**Table of surface energy, mean nearest-neighbour distance and ionisation energy for films with (110) faces**

The following table contains calculated surface energy, mean nearest-neighbour distance and ionisation energy for 12 films with (110) faces. The calculations were done with r2SCAN in VASP.

| crystal | crystal structure | film | surface energy (J/m²) | mean nearest-neighbour distance (Å) | ionisation energy (eV) |
|---|---|---|---|---|---|
| RbKIBr(110) | P4/mmm | 3.5 Å | 0.1 | 3.50 | 5.89 |
| CsCl(110) | CsCl type | 11.2 Å | 0.2 | 3.54 | 5.67 |
| AgBr(110) | rock salt | 14.0 Å | 0.4 | 2.82 | 5.68 |
| BiVO4(110) | I4_1/amd | 5.2 Å | 0.5 | 1.80 | 8.03 |
| BeSe(110) | zinc blende | 7.3 Å | 0.6 | 2.18 | 6.34 |
| AlSb(110) | zinc blende | 10.9 Å | 0.7 | 2.66 | 5.08 |
| BaSe(110) | rock salt | 11.6 Å | 0.7 | 3.23 | 3.91 |
| GaAs(110) | zinc blende | 10.1 Å | 0.7 | 2.44 | 5.17 |
| AlAs(110) | zinc blende | 12.0 Å | 0.9 | 2.44 | 5.62 |
| LiF(110) | rock salt | 12.9 Å | 1.0 | 1.94 | 7.54 |
| K2Zn6O7(110) | P4_2/mnm | 7.7 Å | 1.1 | 1.99 | 3.27 |
| SiO2(110) | rutile | 14.8 Å | 1.5 | 1.74 | 8.26 |

The lowest surface energy in this set is that of RbKIBr(110) (0.1 J/m²), and the highest is that of SiO2(110) (1.5 J/m²). The surface energy and the mean nearest-neighbour distance mostly move in opposite directions in this table: a higher surface energy usually goes with a smaller mean nearest-neighbour distance. The tendency does not hold for AlAs(110) and BiVO4(110). The surface energy of AlAs(110) is higher (0.9 J/m², against 0.5 J/m² for BiVO4(110)). Its mean nearest-neighbour distance is larger (2.44 Å, against 1.80 Å). The mean surface energy is 1.0 J/m² among the 3 crystals that contain oxygen and 0.6 J/m² among the others.